**Crystals of three elements: formation energy and volume per atom**

The values of formation energy and volume per atom shown here for 8 crystals of three elements were obtained from calculations with HSE06, run in the unnamed plane-wave code.

```
crystal   structure  formation energy (eV/atom)  volume per atom (Å³)
Sc2CuO4      I4/mmm                     -2.6045                 10.57
SiPbO4        F-43m                     -1.5454                 23.78
TaNbN2         Amm2                     -1.2403                 10.48
CdBiO3           R3                     -0.9556                 14.39
NbMoN2        P-31m                     -0.7369                 10.18
Al2AsP        P-3m1                     -0.3743                 16.92
Si3Sn3N8         Cc                     -0.3405                 13.28
ZnSnP2        I-42d                     -0.2635                 22.79
```

The largest volume per atom in the table belongs to SiPbO4 (23.78 Å³), the smallest to NbMoN2 (10.18 Å³). Within this set, there is no evident tendency linking formation energy with volume per atom. Separating the table into crystals that contain nitrogen and those that do not gives mean volumes per atom of 11.31 Å³ for the 3 in the first group and 17.69 Å³ for the rest.